This memo covers 11 crystals of space group R3m. For each one the table gives the minimum direct gap and maximum zone-centre phonon frequency without LO shift, calculated with PBE in VASP.

```
crystal	minimum direct gap (eV)	max. phonon at Γ, no LO shift (cm⁻¹)
BaCO3	4.5	1375.2
SiSnC2	2.1	863.4
ZnAlInO4	1.8	653.6
NaNbO3	3.4	617.1
PbTiO3	2.5	567.8
Al2SbP	0.3	404.4
AlAuAsCl	0.9	372.9
Ga7As2P5	1.0	369.6
BaPbSeS	1.7	188.6
SnPbSeS	0.2	181.8
ZnCd3HgTe5	0.2	171.2
```

I see a tendency for the minimum direct gap to follow the maximum zone-centre phonon frequency without LO shift: where the maximum zone-centre phonon frequency without LO shift is higher, the minimum direct gap is mostly larger too. One exception is Al2SbP: its maximum zone-centre phonon frequency without LO shift is higher than that of BaPbSeS (404.4 cm⁻¹ against 188.6 cm⁻¹), yet its minimum direct gap is smaller (0.3 eV against 1.7 eV). Crystals that contain oxygen (4 of them) average 3.0 eV in minimum direct gap, while the remaining ones average 0.9 eV.